## Table of lattice parameter b, volume per atom and band gap for crystals of space group Pm that contain sulfur

WC calculations in SIESTA gave the lattice parameter b, volume per atom and band gap listed here for 8 crystals of space group Pm that contain sulfur. The mean atomic mass was derived from the formula alone. With WC, calculated band gaps usually come out smaller than the measured values.

| crystal | mean atomic mass (u) | b (Å) | volume per atom (Å³) | band gap (eV) |
|---|---|---|---|---|
| BaPbC2S2N2Cl2 | 53 | 4.4483 | 21.349 | 2.7 |
| TaWTe3S | 130 | 3.4233 | 23.821 | 0.0 |
| Ta2W2Te6SeS | 134 | 3.4392 | 24.122 | 0.0 |
| Ge2TeS | 76 | 4.0122 | 24.623 | 0.0 |
| Mg3CdSe2S2 | 51 | 4.1858 | 25.427 | 2.0 |
| ZnCd3Se2S2 | 78 | 4.1555 | 25.429 | 0.9 |
| Cd4TeSeS2 | 90 | 4.2944 | 27.892 | 0.4 |
| ZnCd3Te2S2 | 90 | 4.3097 | 28.241 | 0.2 |

The largest lattice parameter b was found for BaPbC2S2N2Cl2, at 4.4483 Å. The smallest lattice parameter b was that of TaWTe3S, at 3.4233 Å. In most pairs of crystals, the one with the larger band gap also had the larger lattice parameter b. Against this tendency, Mg3CdSe2S2 had a larger band gap than ZnCd3Te2S2 (2.0 eV and 0.2 eV) but a smaller lattice parameter b (4.1858 Å and 4.3097 Å).